Crystals that contain silver: calculated Debye temperature and Young's modulus

Below are Debye temperature and Young's modulus of 16 crystals that contain silver. They come from r2SCAN calculations run in VASP 6.6.1.

```
crystal        structure  elastic Debye temperature (K)  Young's modulus (GPa)
Cs2AgAsBr6         Fm-3m                         166.17                  31.36
GaAgSe2            P-4m2                         207.78                  49.87
BeAg2PbS4          I-42m                         223.80                  50.59
In2Ag2TeSe3           C2                         169.03                  37.80
GaAgHg2Se3S           Cm                         173.12                  43.03
InAgTeSe      I2_12_12_1                         165.00                  37.44
CrAgS2               R3m                         322.09                  87.45
In2AgAsTe2         I-4m2                         181.91                  46.03
Al2AgAsSe2         I-4m2                         264.01                  63.14
GaAgHg2Se2S2        Fmm2                         176.40                  42.88
AgCl           rock salt                         146.99                  23.11
Ba2Ag2BiSb         P-6m2                         201.55                  65.46
Na3AgO             Pm-3m                         337.14                  61.56
Nb3Ag              Fm-3m                         251.83                  96.29
AgInTe2            P-4m2                         161.05                  38.17
HfBeAg2S4          I-42m                         203.54                  40.76
```

Of all entries, Nb3Ag has the highest Young's modulus (96.29 GPa). AgCl has the lowest (23.11 GPa). As a tendency, a higher Young's modulus goes with a higher Debye temperature. The tendency does not hold for Ba2Ag2BiSb and BeAg2PbS4. Ba2Ag2BiSb has a higher Young's modulus (65.46 GPa vs. 50.59 GPa). Its Debye temperature is nonetheless lower (201.55 K vs. 223.80 K).